The table lists 7 crystals of three elements with their bulk modulus, maximum zone-centre phonon frequency without LO shift, shear modulus and maximum atomic spin moment, calculated with PBEsol in the unnamed code.

| crystal | bulk modulus (GPa) | max. phonon at Γ, no LO shift (cm⁻¹) | shear modulus (GPa) | max. spin moment of an atom (μB) |
|---|---|---|---|---|
| VSnO4 (Pmn2_1) | 67.9 | 724 | 44.30 | 0.9 |
| CrMoC2 (P4/mmm) | 311.1 | 598 | 166.53 | 1.5 |
| MnCoF4 (Cmmm) | 101.9 | 464 | 29.79 | 4.2 |
| Ce2GdO3 (P-3m1) | 160.8 | 401 | 90.81 | 6.7 |
| CoPtCl6 (R-3) | 41.0 | 321 | 26.47 | 2.3 |
| Mn3AlIr4 (Im-3m) | 252.6 | 320 | 88.67 | 3.3 |
| Fe2Co3Ge (P-3m1) | 212.1 | 267 | 88.45 | 2.8 |

The bulk modulus of CrMoC2, 311.1 GPa, is the highest bulk modulus in the table. At the other end stands CoPtCl6 with 41.0 GPa. A higher shear modulus tends to go with a higher bulk modulus, though not in every case. VSnO4 and MnCoF4 run against this. VSnO4 has the higher shear modulus (44.30 GPa against 29.79 GPa), but its bulk modulus, 67.9 GPa, is lower than the 101.9 GPa of MnCoF4.